**Computed values for crystals that contain magnesium: minimum direct gaps**

For 10 crystals that contain magnesium we have calculated the minimum direct gaps with PBEsol, using SIESTA, and the results are collected in the following table. One column stands apart: the mean atomic mass is fixed by the formula and is not a result of the calculations.

```json
[
  {"crystal": "Mg5Te4S (R3m)", "mean atomic mass (u)": 66, "minimum direct gap (eV)": 1.86},
  {"crystal": "MgWN2 (P6_3/mmc)", "mean atomic mass (u)": 59, "minimum direct gap (eV)": 1.71},
  {"crystal": "Mg2HgS3 (P3m1)", "mean atomic mass (u)": 58, "minimum direct gap (eV)": 0.86},
  {"crystal": "MgZn2HgO4 (Ima2)", "mean atomic mass (u)": 52, "minimum direct gap (eV)": 0.24},
  {"crystal": "MgZn4O5 (P6_3mc)", "mean atomic mass (u)": 37, "minimum direct gap (eV)": 1.18},
  {"crystal": "Mg2CdO3 (I4/mmm)", "mean atomic mass (u)": 35, "minimum direct gap (eV)": 2.35},
  {"crystal": "MgGeO2 (Cmc2_1)", "mean atomic mass (u)": 32, "minimum direct gap (eV)": 2.27},
  {"crystal": "MgZnO2 (Pc)", "mean atomic mass (u)": 30, "minimum direct gap (eV)": 1.93},
  {"crystal": "MgZnO2 (Pmmn)", "mean atomic mass (u)": 30, "minimum direct gap (eV)": 2.89},
  {"crystal": "RbKMg2F6 (P4/mmm)", "mean atomic mass (u)": 29, "minimum direct gap (eV)": 7.34}
]
```

- Crystals with a higher mean atomic mass tend to have a smaller minimum direct gap, though the rule is not without exceptions.
- One departure from the rule is found in Mg5Te4S, whose mean atomic mass of 66 u is higher than the 52 u of MgZn2HgO4, while its minimum direct gap of 1.86 eV is larger than the 0.24 eV of MgZn2HgO4.
- The largest minimum direct gap in the table belongs to RbKMg2F6 (7.34 eV), the smallest to MgZn2HgO4 (0.24 eV).